## Calculated Fermi velocity and density of states near the Fermi level for crystals of three elements

r2SCAN+SOC calculations in the unnamed plane-wave code gave the Fermi velocity and density of states near the Fermi level listed here for 6 crystals of three elements. The geometries used here were relaxed with LDA beforehand. Mean atomic mass is fixed by the formula and is not a result of the calculations.

| crystal | mean Fermi velocity (×10⁵ m/s) | mean atomic mass (u) | DOS within 0.2 eV of the Fermi level (states/eV per atom) |
|---|---|---|---|
| TiWC2 (R-3m) | 6.4 | 63.9 | 0.3 |
| TiTaSi2 (Cmmm) | 4.9 | 71.2 | 0.5 |
| Ti2InAg (P4mm) | 2.8 | 79.6 | 0.9 |
| In2GeS (R3m) | 3.8 | 83.6 | 0.2 |
| Zr2InAg (P4mm) | 3.6 | 101.3 | 0.8 |
| Hf2InAg (P4mm) | 4.1 | 144.9 | 0.6 |

Where the Fermi velocity is higher, the density of states near the Fermi level is usually lower. TiTaSi2 goes against this: its Fermi velocity is higher than that of In2GeS (4.9 ×10⁵ m/s against 3.8 ×10⁵ m/s), yet its density of states near the Fermi level is higher (0.5 states/eV per atom against 0.2 states/eV per atom).